The table below contains 14 crystals of space group P6/mmm. For each of them it gives the transverse speed of sound and elastic constant C44, which were calculated with MACE-MPA-0 using MACE.

```
crystal   transverse speed of sound (km/s)  C44 (GPa)
In2Ni3Ag                               2.0         33
CoAgRu2                                2.3         33
RhPb                                   1.8         34
CdCo6Ge6                               2.6         35
In2Ni3Au                               2.0         35
MgGa6Fe6                               2.9         48
LaGa2                                  2.8         51
NbCo6Ge6                               3.0         61
ScCo5                                  3.1         61
YCo3Ir2                                2.5         68
NdMn6Si6                               3.6         86
ZrFe6Si6                               4.0         87
YSc3B8                                 6.4        153
HfB2                                   4.5        268
```

There is a tendency, with some exceptions, for the elastic constant C44 to be higher in crystals where the transverse speed of sound is higher. Compare MgGa6Fe6 with YCo3Ir2. Although MgGa6Fe6 has the higher transverse speed of sound (2.9 km/s, against 2.5 km/s for YCo3Ir2), its elastic constant C44 of 48 GPa is lower than the 68 GPa of YCo3Ir2.